**Outward shift of the neighbours and maximum shift of a host atom of tellurium vacancies**

This table gives calculated values of the outward shift of the neighbours and maximum shift of a host atom for 10 tellurium vacancies. All calculations were carried out with PET-OMat-S+D3(BJ) in UPET.

\begin{tabular}{lrrrr}
\hline
crystal & crystal structure & defect & mean outward shift of neighbours (Å) & max. shift of a host atom (Å) \\
\hline
Bi2Te3 & – & Te vacancy (6-fold site), sheet, cell of 34 atoms & -0.1 & 0.18 \\
In4Te2SeS & P3m1 & Te vacancy (site 1 of 2), cell of 31 atoms & -0.4 & 0.39 \\
InBi2SbTe6 & – & Te vacancy (next to 2 Bi and 1 In), sheet, cell of 19 atoms & 0.0 & 0.35 \\
BiSbTe2S & Cm & Te vacancy (site 1 of 4), cell of 29 atoms & -0.2 & 0.51 \\
Sb4AsTe4Br & – & Te vacancy (site 1 of 4), sheet, cell of 19 atoms & -0.3 & 0.69 \\
As2Te3 & C2/m & Te vacancy (site 1 of 3), cell of 29 atoms & 0.1 & 0.24 \\
BiTeCl & P6\_3mc & Te vacancy, +1.6\% biaxial strain in the (0001) plane, cell of 23 atoms & -0.2 & 0.37 \\
MgHgTe2 & R3m & Te vacancy (next to 1 Hg and 3 Mg), cell of 27 atoms & -0.3 & 1.98 \\
Cd3HgTe2Se2 & P3m1 & Te vacancy (next to 1 Cd and 3 Hg), cell of 31 atoms & -0.4 & 0.79 \\
ReTeS & F-43m & Te vacancy, cell of 23 atoms & 0.0 & 0.08 \\
\hline
\end{tabular}

On the whole, the maximum shift of a host atom is smaller where the outward shift of the neighbours is larger. The trend does not hold everywhere. Compare the Te vacancy in Sb4AsTe4Br and the Te vacancy in In4Te2SeS, with an outward shift of the neighbours of -0.3 Å and -0.4 Å respectively. Although the Te vacancy in Sb4AsTe4Br has the larger outward shift of the neighbours, its maximum shift of a host atom of 0.69 Å is larger than the 0.39 Å found for the Te vacancy in In4Te2SeS. At the top of the range for maximum shift of a host atom is the Te vacancy in MgHgTe2, with 1.98 Å. At the bottom is the Te vacancy in ReTeS, with 0.08 Å.